Debye temperature and volume per atom in crystals of space group P-6m2

The table below lists 11 crystals of space group P-6m2. For each crystal it gives the Debye temperature and volume per atom. All values were calculated with MACE-MPA-0 in MACE 0.3.16.

```
crystal    elastic Debye temperature (K)  volume per atom (Å³)
Nb2W3C2N3                         455.14                  10.4
Co2CuRu                           435.26                  12.1
TiNbCo6                           441.79                  12.1
MnFe2Pd                           331.04                  12.5
Sc3AlN4                           637.41                  12.6
NiRu5                             537.42                  13.5
NiAgRu6                           429.18                  13.8
LiZn7                             224.17                  14.7
ThLuAl6                           301.48                  20.3
Au2SnBi                           116.86                  25.2
Lu2Se2S                           198.08                  28.5
```

Let us start with the Debye temperature. Sc3AlN4 has the highest Debye temperature in the table, at 637.41 K. Au2SnBi has the lowest, at 116.86 K. The Debye temperature and the volume per atom tend to move in opposite directions. Where the Debye temperature is higher, the volume per atom is usually smaller. A few crystals may not follow this. Here is one exception. The Debye temperature of NiRu5 is 537.42 K, and that of Co2CuRu is 435.26 K. So NiRu5 has the higher Debye temperature. But the volume per atom of NiRu5 is larger: 13.5 Å³, compared with 12.1 Å³ for Co2CuRu.